Data set: maximum shift of a host atom and outward shift of the neighbours of aluminium vacancies

Each row holds one of 9 aluminium vacancies, with its maximum shift of a host atom and outward shift of the neighbours as calculated by PET-OMat-S in UPET.

```json
[
  {"crystal": "ScAl5N6", "crystal structure": "R3", "defect": "Al vacancy (site 2 of 3), cell of 23 atoms", "max. shift of a host atom (Å)": 0.352, "mean outward shift of neighbours (Å)": 0.30},
  {"crystal": "Al2Ga2GeO8", "crystal structure": "Cm", "defect": "Al vacancy (6-fold site), cell of 25 atoms", "max. shift of a host atom (Å)": 0.295, "mean outward shift of neighbours (Å)": 0.19},
  {"crystal": "Al3InN4", "crystal structure": "Cm", "defect": "Al vacancy (site 1 of 3), cell of 31 atoms", "max. shift of a host atom (Å)": 0.325, "mean outward shift of neighbours (Å)": 0.23},
  {"crystal": "Al2AsP", "crystal structure": "Pmn2_1", "defect": "Al vacancy (next to 3 As and 1 P), cell of 31 atoms", "max. shift of a host atom (Å)": 0.151, "mean outward shift of neighbours (Å)": -0.12},
  {"crystal": "AlGa2Sb2P", "crystal structure": "P3m1", "defect": "Al vacancy, cell of 23 atoms", "max. shift of a host atom (Å)": 0.209, "mean outward shift of neighbours (Å)": -0.21},
  {"crystal": "Al6Pt6W", "crystal structure": "Cm", "defect": "Al vacancy (site 4 of 4), cell of 25 atoms", "max. shift of a host atom (Å)": 0.179, "mean outward shift of neighbours (Å)": -0.04},
  {"crystal": "MnAl2O4", "crystal structure": "spinel", "defect": "Al vacancy, cell of 55 atoms", "max. shift of a host atom (Å)": 0.290, "mean outward shift of neighbours (Å)": 0.28},
  {"crystal": "Al4In2PN5", "crystal structure": "P3m1", "defect": "Al vacancy (site 4 of 4), cell of 35 atoms", "max. shift of a host atom (Å)": 0.693, "mean outward shift of neighbours (Å)": 0.13},
  {"crystal": "AlGa", "crystal structure": "Pm", "defect": "Al vacancy (next to 8 Al and 4 Ga), cell of 31 atoms", "max. shift of a host atom (Å)": 0.154, "mean outward shift of neighbours (Å)": -0.05}
]
```

- In most cases, a crystal whose outward shift of the neighbours is larger also has a larger maximum shift of a host atom.
- The Al vacancy in MnAl2O4 breaks the pattern relative to the Al vacancy in Al4In2PN5. Its outward shift of the neighbours is larger (0.28 Å against 0.13 Å), while its maximum shift of a host atom is smaller (0.290 Å against 0.693 Å).
- A further exception involves the Al vacancy in AlGa and the Al vacancy in AlGa2Sb2P. The Al vacancy in AlGa has the larger outward shift of the neighbours (-0.05 Å against -0.21 Å), but its maximum shift of a host atom is smaller (0.154 Å against 0.209 Å).
- The Al vacancy in Al2AsP shows the smallest maximum shift of a host atom (0.151 Å), while the Al vacancy in Al4In2PN5 shows the largest (0.693 Å).